8 crystals of space group P-62m listed. Their mean nearest-neighbour distance, density and formation energy were calculated with PBE, run in GPAW. Mean atomic mass was taken from the chemical formula. No calculation involved.

```
crystal    mean atomic mass (u)  mean nearest-neighbour distance (Å)  density (g/cm³)  formation energy (eV/atom)
TiCrP                      43.6                                 2.41              5.6                     -0.9613
ScCuSi                     45.5                                 2.57              4.8                     -0.6762
ZnCuSi                     52.3                                 2.47              5.9                      0.1561
Na2MoSe4                   65.4                                 2.66              4.6                     -0.5459
CaAgAs                     74.3                                 2.85              5.6                     -0.7844
Y10Si3Ge3                  74.5                                 2.95              5.0                     -0.7903
Pd2Ge                      95.2                                 2.56             10.3                     -0.5291
GaHg2                     157.0                                 3.03             10.7                      0.0543
```

The mean nearest-neighbour distance of GaHg2 is the largest here, 3.03 Å. That of TiCrP is the smallest, 2.41 Å. Sorting by mean atomic mass roughly sorts by mean nearest-neighbour distance too. A higher mean atomic mass mostly goes with a larger mean nearest-neighbour distance. Pd2Ge is an exception with respect to Na2MoSe4. Its mean atomic mass is higher (95.2 u against 65.4 u), but its mean nearest-neighbour distance is smaller (2.56 Å against 2.66 Å).